# Point defects in crystals that contain rhenium: defect formation energy, maximum shift of a host atom and outward shift of the neighbours

Each of the 6 point defects in crystals that contain rhenium in the table was calculated with PBEsol in Quantum ESPRESSO, and the table gives the resulting defect formation energy, maximum shift of a host atom and outward shift of the neighbours.

```
crystal     crystal structure                                       defect  defect formation energy (eV)  max. shift of a host atom (Å)  mean outward shift of neighbours (Å)
ReW2O9                   Cmmm    O vacancy (site 2 of 4), cell of 23 atoms                         4.413                            0.4                                  0.18
Na5ReO6                  C2/m   Na vacancy (site 2 of 3), cell of 35 atoms                         3.734                            0.2                                  0.07
NbReSi                  P-62m   Si vacancy (6-fold site), cell of 26 atoms                         1.702                            0.1                                 −0.09
NbRe3Te4S4                R3m  Te vacancy (next to 3 Re), cell of 23 atoms                         2.674                            0.1                                  0.01
RuReB4                  P-6m2    B vacancy (site 1 of 2), cell of 23 atoms                         2.460                            0.1                                 −0.06
ReMo3                  P4/mmm  Mo vacancy (next to 8 Mo), cell of 31 atoms                         2.375                            0.0                                 −0.02
```

There is a general tendency for a larger outward shift of the neighbours to go with a higher defect formation energy. The tendency does not hold for the Mo vacancy in ReMo3 and the B vacancy in RuReB4. Although the outward shift of the neighbours of the Mo vacancy in ReMo3 is larger (−0.02 Å compared with −0.06 Å), its defect formation energy of 2.375 eV is lower than the 2.460 eV of the B vacancy in RuReB4. In outward shift of the neighbours, the table spans from the Si vacancy in NbReSi, at −0.09 Å, up to the O vacancy in ReW2O9, at 0.18 Å.